This table covers 7 bismuth-doped crystals. For each, it gives the maximum atomic spin moment and gap between filled and empty levels. We calculated them with PBE in GPAW. The crystal structures had been relaxed with PBEsol before these calculations.

```
crystal,crystal structure,defect,max. spin moment of an atom (μB),gap between filled and empty levels (eV)
Mg2TiSiO6,R3,"Bi-doped, cell of 40 atoms",0.171,0.161
Y2Si2O7,C2/m,"Bi-doped, cell of 33 atoms",0.214,0.563
HfSiO4,F-43m,"Bi-doped, cell of 24 atoms",0.144,0.433
Zr3HfO8,Pmm2,"Bi-doped, cell of 24 atoms",0.175,0.038
ZrO2,P4_2/nmc,"Bi-doped, cell of 24 atoms",0.174,0.172
Si2GeN4,Cc,"Bi-doped, cell of 28 atoms",0.131,0.000
Si3Ge3N8,R3,"Bi-doped, cell of 28 atoms",0.114,0.000
```

The gap between filled and empty levels tends to follow the maximum atomic spin moment. When the maximum atomic spin moment is larger, the gap between filled and empty levels is mostly larger. Bi-doped Zr3HfO8 and Bi-doped HfSiO4 break the pattern. The maximum atomic spin moment is 0.175 μB for Bi-doped Zr3HfO8 and 0.144 μB for Bi-doped HfSiO4. The gap between filled and empty levels is 0.038 eV for Bi-doped Zr3HfO8 and 0.433 eV for Bi-doped HfSiO4, so that of Bi-doped Zr3HfO8 is smaller.